PBE+D3(BJ) calculations with VASP were performed for 10 crystals that contain gallium, and the resulting maximum zone-centre phonon frequency without LO shift, Poisson's ratio and Young's modulus are given in the table. Calculations of this kind do not indicate whether all of the listed crystals can be prepared, and some have been proposed only in theory.

| crystal | max. phonon at Γ, no LO shift (cm⁻¹) | Poisson's ratio | Young's modulus (GPa) |
|---|---|---|---|
| GaSbI3Cl3 (P3) | 263 | 0.2831 | 14.7 |
| GaIn3Te4 (Pm) | 234 | 0.2511 | 36.6 |
| GaIn3TeSe3 (Pm) | 248 | 0.2582 | 38.8 |
| GaInSe2 (P-3m1) | 264 | 0.2608 | 40.4 |
| GaTe (P6_3/mmc) | 282 | 0.2357 | 43.2 |
| Ga2TeSe (P3m1) | 287 | 0.2459 | 44.5 |
| Ga4Te2SeS (P3m1) | 295 | 0.2538 | 44.6 |
| Ga4Se3S (Pm) | 320 | 0.2452 | 48.8 |
| GaS (R-3m) | 359 | 0.2427 | 54.2 |
| GaBP2 (R3m) | 728 | 0.2004 | 195.8 |

As a general tendency, crystals whose Poisson's ratio is higher have a lower Young's modulus. One counterexample is found in GaInSe2, whose Poisson's ratio is higher than that of GaIn3Te4 (0.2608 against 0.2511) while its Young's modulus is higher (40.4 GPa against 36.6 GPa). With 0.2831, the Poisson's ratio of GaSbI3Cl3 is the highest in the set. The lowest Poisson's ratio, 0.2004, is calculated for GaBP2.